## On the maximum gap near the Fermi level and maximum atomic spin moment of vanadium-doped crystals

The table lists the maximum gap near the Fermi level and maximum atomic spin moment of 8 vanadium-doped crystals, calculated with PBEsol in VASP.

| crystal | crystal structure | defect | max. gap near the Fermi level (eV) | max. spin moment of an atom (μB) |
|---|---|---|---|---|
| Si2GeO6 | C2 | V-doped, cell of 36 atoms | 3.34 | 0.90 |
| TiSi2O6 | C2 | V-doped, cell of 36 atoms | 3.16 | 0.90 |
| Sc2ZnSnO6 | R3 | V-doped, cell of 40 atoms | 2.47 | 0.92 |
| SiGeO4 | Cmmm | V-doped, cell of 24 atoms | 0.70 | 0.98 |
| Ge2Se3S | C2 | V-doped, cell of 36 atoms | 0.56 | 0.85 |
| TiPtSn | half-Heusler | V-doped, cell of 24 atoms | 0.46 | 1.29 |
| ZnCd2Te3 | I-4m2 | V-doped, cell of 30 atoms | 0.40 | 2.44 |
| GaSb | zinc blende | V-doped, cell of 32 atoms | 0.29 | 1.94 |

With 3.34 eV, V-doped Si2GeO6 has the largest maximum gap near the Fermi level of all, while the maximum gap near the Fermi level of V-doped GaSb, 0.29 eV, is the smallest in the table. The maximum atomic spin moment and the maximum gap near the Fermi level mostly move in opposite directions: crystals with a larger maximum atomic spin moment usually show a smaller maximum gap near the Fermi level.

Compare V-doped Sc2ZnSnO6 and V-doped Ge2Se3S: the first has the larger maximum atomic spin moment, 0.92 μB against 0.85 μB, but its maximum gap near the Fermi level is larger, 2.47 eV against 0.56 eV. Averaged over the 4 crystals that contain oxygen, the maximum gap near the Fermi level is 2.42 eV. Over the remaining crystals it is 0.43 eV.